**Minimum direct gaps of crystals of space group C2/m**

For 15 crystals of space group C2/m, the minimum direct gaps given below were obtained from WC calculations carried out in FLEUR. All values refer to crystal structures that had been relaxed with r2SCAN in an earlier step. The mean atomic mass listed in the table is obtained from the formula and does not depend on the calculations.

| crystal | minimum direct gap (eV) | mean atomic mass (u) |
|---|---|---|
| Si3SnO8 | 3.474 | 27.58 |
| SiGe3O8 | 2.339 | 31.16 |
| Sc2Al2InN5 | 1.958 | 32.87 |
| YAlN2 | 1.532 | 35.98 |
| Y2Sc2AlN5 | 1.040 | 36.47 |
| HfTi3O8 | 1.933 | 37.51 |
| Sc2Ga2InN5 | 1.980 | 41.42 |
| InAlN2 | 1.941 | 42.45 |
| Y2Sc2InN5 | 1.195 | 45.26 |
| ScInN2 | 1.303 | 46.95 |
| YScInN3 | 1.459 | 48.45 |
| HfCdO3 | 2.855 | 67.78 |
| CdPb3Se4 | 0.752 | 131.24 |
| Pb2SeS | 0.310 | 131.36 |
| SnPb3Te4 | 0.492 | 156.34 |

The minimum direct gap ranges from 0.310 eV for Pb2SeS to 3.474 eV for Si3SnO8. A higher mean atomic mass is, for most entries, accompanied by a smaller minimum direct gap.

This does not apply to every pair. HfCdO3 has a higher mean atomic mass than Y2Sc2AlN5 (67.78 u and 36.47 u) and nevertheless a larger minimum direct gap (2.855 eV and 1.040 eV). The 3 crystals that contain lead have a mean minimum direct gap of 0.518 eV, compared with 1.917 eV for the others.